Computed minimum direct gap and ionisation energy for selected films with (110) faces that contain sulfur

The table below listed the minimum direct gap and ionisation energy of 17 films with (110) faces that contain sulfur, all calculated with HSE06@PBE in GPAW. The structures used here had first been relaxed with a different method, r2SCAN.

<table>
<tr><th>crystal</th><th>crystal structure</th><th>film</th><th>minimum direct gap (eV)</th><th>ionisation energy (eV)</th></tr>
<tr><td>LaSO(110)</td><td>Cmce</td><td>5.4 Å</td><td>3.273</td><td>4.66</td></tr>
<tr><td>SrS(110)</td><td>rock salt</td><td>16.9 Å</td><td>3.167</td><td>4.83</td></tr>
<tr><td>PbS(110)</td><td>rock salt</td><td>12.5 Å</td><td>1.700</td><td>4.92</td></tr>
<tr><td>Pb7SeS6(110)</td><td>C2/m</td><td>8.3 Å</td><td>1.842</td><td>5.13</td></tr>
<tr><td>Sr2SeS(110)</td><td>P4/mmm</td><td>9.3 Å</td><td>3.484</td><td>5.19</td></tr>
<tr><td>NaLuSeS(110)</td><td>I4_1md</td><td>11.9 Å</td><td>3.196</td><td>5.56</td></tr>
<tr><td>Mg2SeS(110)</td><td>P4/mmm</td><td>13.3 Å</td><td>3.244</td><td>6.02</td></tr>
<tr><td>Li2S(110)</td><td>antifluorite</td><td>8.1 Å</td><td>4.515</td><td>6.08</td></tr>
<tr><td>ZrSeS(110)</td><td>Imma</td><td>8.0 Å</td><td>1.500</td><td>6.12</td></tr>
<tr><td>CdHgS2(110)</td><td>Pmn2_1</td><td>14.6 Å</td><td>1.695</td><td>6.34</td></tr>
<tr><td>Cd3SeS2(110)</td><td>Cmc2_1</td><td>12.6 Å</td><td>2.341</td><td>6.58</td></tr>
<tr><td>InAgS2(110)</td><td>I-42d</td><td>8.4 Å</td><td>2.252</td><td>6.66</td></tr>
<tr><td>Zn2CdS3(110)</td><td>Cmc2_1</td><td>11.7 Å</td><td>3.177</td><td>6.79</td></tr>
<tr><td>ZnS(110)</td><td>zinc blende</td><td>5.7 Å</td><td>3.606</td><td>6.82</td></tr>
<tr><td>BeS(110)</td><td>zinc blende</td><td>20.7 Å</td><td>4.265</td><td>7.06</td></tr>
<tr><td>AgGaS2(110)</td><td>I-42d</td><td>4.1 Å</td><td>3.837</td><td>7.12</td></tr>
<tr><td>Zn3SO2(110)</td><td>Cmc2_1</td><td>15.3 Å</td><td>3.074</td><td>7.51</td></tr>
</table>

- The highest ionisation energy in the table belonged to Zn3SO2(110), at 7.51 eV, while LaSO(110) had the lowest ionisation energy, at 4.66 eV.
- Sorting the crystals by ionisation energy left their minimum direct gap values in no recognisable order.
- For Pb7SeS6(110) and Sr2SeS(110), the ionisation energy hardly differed (5.13 eV against 5.19 eV), yet the minimum direct gap was 1.842 eV for the first and 3.484 eV for the second.